Crystals that contain indium: volume per atom and minimum direct gap

Calculated with PBE0 in the unnamed plane-wave code: volume per atom and minimum direct gap for 6 crystals that contain indium. The mean atomic mass column comes from the formula, not from the calculations.

| crystal | volume per atom (Å³) | mean atomic mass (u) | minimum direct gap (eV) |
|---|---|---|---|
| Ga2In5As7 (R3m) | 26.799 | 88 | 0.95 |
| InCuSe2 (I-42d) | 24.816 | 84 | 1.47 |
| Ga2In5P7 (R3m) | 24.098 | 66 | 2.08 |
| InSbF6 (R-3) | 17.940 | 44 | 5.70 |
| InAsF6 (R-3) | 16.825 | 38 | 6.14 |
| InPF6 (R-3) | 15.983 | 32 | 6.81 |

Ga2In5As7 has the largest volume per atom at 26.799 Å³. InPF6 has the smallest volume per atom at 15.983 Å³. Minimum direct gap and volume per atom give exactly opposite rankings, without exception.

In the series InPF6 15.983 Å³, InAsF6 16.825 Å³, InSbF6 17.940 Å³, one element moves down its group and volume per atom increases at every step. The 3 crystals that contain fluorine have a mean volume per atom of 16.916 Å³, the rest 25.238 Å³.